For 10 point defects in crystals that contain sulfur we calculated maximum atomic spin moment, change in volume per atom, gap between filled and empty levels and distance to the site's neighbours with PBEsol, using the unnamed code, and collected the results in the table.

| crystal | crystal structure | defect | max. spin moment of an atom (μB) | change in volume (%) | gap between filled and empty levels (eV) | mean distance to neighbours (Å) |
|---|---|---|---|---|---|---|
| Cu2ZnSnS4 | I-4 | W-doped, cell of 32 atoms | 0.9 | −1.33 | 0.00 | 2.30 |
| In2Cu2SeS3 | C2 | Ni-doped, cell of 32 atoms | 0.6 | −0.40 | 0.00 | 2.24 |
| BaAl2Se2S2 | Cccm | 6.25% As | 0.4 | −0.02 | 0.34 | 2.46 |
| Cu2SiS3 | Cc | 12.5% V | 1.0 | 0.33 | 0.10 | 2.23 |
| Cu2AgPS4 | I-42m | Mn-doped, cell of 32 atoms | 3.3 | 0.69 | 0.25 | 2.28 |
| ZnS | P6_3mc | Ti-doped, cell of 48 atoms | 1.3 | 0.70 | 0.00 | 2.39 |
| ZnAg2SnS4 | Pmn2_1 | As-doped, cell of 32 atoms | 0.2 | 0.81 | 0.00 | 2.51 |
| Na2H6SeSO10 | P1 | Pb-doped, cell of 40 atoms | 0.2 | 1.47 | 0.84 | 2.59 |
| BaLaAlS4 | P2_1/m | Sn-doped, cell of 28 atoms | 0.2 | 2.41 | 0.00 | 2.47 |
| SiSnSe2S2 | C2 | 25% Cl | 0.1 | 3.75 | 0.02 | 2.60 |

For these crystals, the distance to the site's neighbours and the gap between filled and empty levels show no evident connection. The distance to the site's neighbours hardly differs between Pb-doped Na2H6SeSO10 and SiSnSe2S2 with 25% Cl, at 2.59 Å and 2.60 Å, while the gap between filled and empty levels is 0.84 eV for Pb-doped Na2H6SeSO10 and 0.02 eV for SiSnSe2S2 with 25% Cl.